### Calculated effective hole mass, minimum direct gap and volume per atom for crystals that contain aluminium

Using VASP 6.6.1 with PBEsol, the effective hole mass, minimum direct gap and volume per atom were calculated for 13 crystals that contain aluminium. The table shows the results.

| crystal | hole mass (mₑ) | minimum direct gap (eV) | volume per atom (Å³) |
|---|---|---|---|
| CdAl2O4 (Cmcm) | 1.465 | 2.83 | 9.5 |
| LaAl2SbO6 (R32) | 1.059 | 1.85 | 10.6 |
| MgAl4HgO8 (F-43m) | 0.879 | 2.43 | 10.2 |
| ScAl4InN6 (P3m1) | 0.800 | 1.61 | 11.9 |
| AlBN2 (Pca2_1) | 0.656 | 4.31 | 7.8 |
| Al2In2SeS3 (Pm) | 0.511 | 1.73 | 22.2 |
| ScAlIn2N4 (C2/m) | 0.469 | 1.82 | 11.2 |
| YSc2Al2N5 (Immm) | 0.400 | 0.73 | 10.9 |
| Al2Te3 (I4_1md) | 0.372 | 1.84 | 34.6 |
| Al5InP6 (Cm) | 0.321 | 1.66 | 21.2 |
| Al2AsP (I-42d) | 0.289 | 1.36 | 21.6 |
| Al2Ga3AsP4 (Cm) | 0.261 | 1.75 | 20.7 |
| Al2GaIn2Sb5 (Cm) | 0.062 | 0.34 | 31.2 |

Al2Te3 has the largest volume per atom in the table, 34.6 Å³, and AlBN2 the smallest, 7.8 Å³. In most cases, a crystal with a larger volume per atom has a smaller effective hole mass. Compare LaAl2SbO6 with AlBN2. The volume per atom of LaAl2SbO6 is larger (10.6 Å³ against 7.8 Å³), while its effective hole mass is larger (1.059 mₑ against 0.656 mₑ). Compare Al2In2SeS3 and Al2Ga3AsP4 as well. The volume per atom of Al2In2SeS3 (22.2 Å³) is larger than that of Al2Ga3AsP4 (20.7 Å³), while the effective hole mass of Al2In2SeS3 is larger, with 0.511 mₑ against 0.261 mₑ. For the 4 crystals that contain nitrogen, the volume per atom averages 10.4 Å³. The other crystals average 20.2 Å³.

Keep in mind that some of these crystals exist only on paper. Whether each of them can be made is not something these calculations tell us.